**Minimum direct gaps of crystals of space group Pm**

Calculated minimum direct gaps of 20 crystals of space group Pm are given below. Method: LDA. Program: GPAW. Before these calculations, all structures had been relaxed with r2SCAN+rVV10. Mean atomic masses are taken from the formulas, not from the calculations.

| crystal | minimum direct gap (eV) | mean atomic mass (u) |
|---|---|---|
| CdSn5S6 | 0.724 | 74.9 |
| W4TeSe3S4 | 1.203 | 102.3 |
| Ge2BiSb3Te8 | 0.309 | 124.3 |
| Ge4TeSe2S | 0.787 | 76.0 |
| Ge2Sn2Te3Se | 0.459 | 105.6 |
| Pb8Te3Se4S | 0.225 | 149.3 |
| SnSeS | 0.679 | 76.6 |
| Pb4TeSeS2 | 0.486 | 137.4 |
| Sn4TeSeS2 | 0.766 | 93.2 |
| Sn4Se3S | 0.862 | 93.0 |
| Pb4Te2SeS | 0.528 | 149.4 |
| Pb4Bi4Te5Se5 | 0.517 | 149.9 |
| Sn8Te3Se4S | 0.678 | 105.0 |
| GeSb2Te3Se | 0.319 | 111.1 |
| Ge4TeSeS2 | 0.840 | 70.2 |
| Mo4TeSe3S4 | 1.155 | 73.0 |
| Ge8Te3Se4S | 0.622 | 82.0 |
| Mo4Te7Se | 0.840 | 113.0 |
| Pb4TeSe2S | 0.320 | 143.3 |
| Sn4TeSe2S | 0.735 | 99.1 |

Crystals with a higher mean atomic mass mostly have a smaller minimum direct gap. Against the tendency: mean atomic mass 113.0 u for Mo4Te7Se and 82.0 u for Ge8Te3Se4S, minimum direct gap 0.840 eV and 0.622 eV. The minimum direct gap of Mo4Te7Se is thus larger despite its higher mean atomic mass. Minimum direct gap shows no steady trend down the group in the series Ge8Te3Se4S 0.622 eV, Sn8Te3Se4S 0.678 eV, Pb8Te3Se4S 0.225 eV.